The density of states near the Fermi level and maximum atomic spin moment below were calculated for 20 point defects in crystals that contain cobalt with r2SCAN, using the unnamed code.

| crystal | crystal structure | defect | DOS within 0.4 eV of the Fermi level (states/eV per atom) | max. spin moment of an atom (μB) |
|---|---|---|---|---|
| TaAlCo2 | Heusler | W-doped, cell of 32 atoms | 0.2 | 1.23 |
| TaNb2Co8Ni | Pmm2 | 12.5% Mn | 0.6 | 2.75 |
| Co3Mo | P6_3/mmc | 16.7% W | 0.7 | 0.83 |
| Ga5Fe3Co8 | R-3m | Ga-on-Fe antisite (site 1 of 2), cell of 48 atoms | 0.5 | 2.99 |
| CoRh | WC type | 12.5% Ni, +2% biaxial strain in the (0001) plane | 0.8 | 2.20 |
| FeCo2Ge | Heusler | Sn-doped, cell of 32 atoms | 0.2 | 3.16 |
| CoNiB | Ima2 | Fe-doped, cell of 24 atoms | 0.7 | 2.71 |
| NbAlCo2 | Heusler | Ir-doped, cell of 32 atoms | 0.2 | 1.28 |
| TaCo2 | cubic Laves | W-doped, cell of 24 atoms | 1.0 | 1.56 |
| Ti3Co7Mo3 | R3m | 14.3% Fe | 1.0 | 2.72 |
| CoPtO2 | R-3m | 14.3% Ni | 0.2 | 1.47 |
| FeCo2Si | Heusler | Ir-doped, cell of 32 atoms | 0.4 | 3.16 |
| CoSi | CsCl type | 6.25% Zn | 0.5 | 0.92 |
| Co | fcc | 12.5% Hf | 0.6 | 2.04 |
| CoSi2 | fluorite | Fe-doped, cell of 48 atoms | 0.4 | 2.73 |
| CoNiRu2 | Pmmm | 25% Fe | 1.1 | 3.15 |
| FeCo2Ni | P3m1 | Co vacancy (next to 9 Co and 3 Fe), cell of 35 atoms | 0.8 | 2.84 |
| GaFe3Co4 | P4/mmm | Ga-on-Co antisite, cell of 32 atoms | 0.3 | 3.11 |
| FeCo | P2_1/m | Fe vacancy, cell of 31 atoms | 0.5 | 3.00 |
| GaFeCo2 | Heusler | Ni-doped, cell of 32 atoms | 0.4 | 2.99 |

The maximum atomic spin moment says little about the density of states near the Fermi level in this set of crystals.